Calculated change in volume per atom and distance to the site's neighbours of germanium-doped crystals that contain platinum

Below are the change in volume per atom and distance to the site's neighbours of 9 germanium-doped crystals that contain platinum. They come from PET-OMat-S calculations in UPET.

| crystal | crystal structure | defect | change in volume (%) | mean distance to neighbours (Å) |
|---|---|---|---|---|
| Al5PtW2 | P4/mmm | Ge-doped, cell of 32 atoms | 0.247 | 2.8211 |
| Al3Pt5 | Pbam | Ge-doped, cell of 32 atoms | 0.493 | 2.7836 |
| AlPt | P2_13 | Ge-doped, cell of 32 atoms | 0.531 | 2.6536 |
| PdPt3Si4 | Pm | Ge-doped, cell of 32 atoms | 0.673 | 2.6760 |
| TiPt3Si4 | Pm | Ge-doped, cell of 32 atoms | 0.692 | 2.6777 |
| NbPt2Si3 | Pmc2_1 | Ge-doped, cell of 24 atoms | 0.712 | 2.6814 |
| ZrTiPt2Si2 | Pmn2_1 | Ge-doped, cell of 24 atoms | 0.714 | 2.6733 |
| PtS | P4_2/mmc | Ge-doped, cell of 32 atoms | 0.843 | 2.4029 |
| PdPtSi | half-Heusler | Ge-doped, cell of 24 atoms | 1.013 | 2.5391 |

In most cases, a larger distance to the site's neighbours goes with a smaller change in volume per atom. Ge-doped NbPt2Si3 and Ge-doped AlPt go against this trend. The distance to the site's neighbours of Ge-doped NbPt2Si3 is larger (2.6814 Å against 2.6536 Å). Yet its change in volume per atom is larger: 0.712 % against 0.531 %. For change in volume per atom, Ge-doped PdPtSi stands at the top with 1.013 %. Ge-doped Al5PtW2 stands at the bottom with 0.247 %. For the 3 crystals that contain aluminium, the change in volume per atom averages 0.424 %. The remaining crystals average 0.774 %.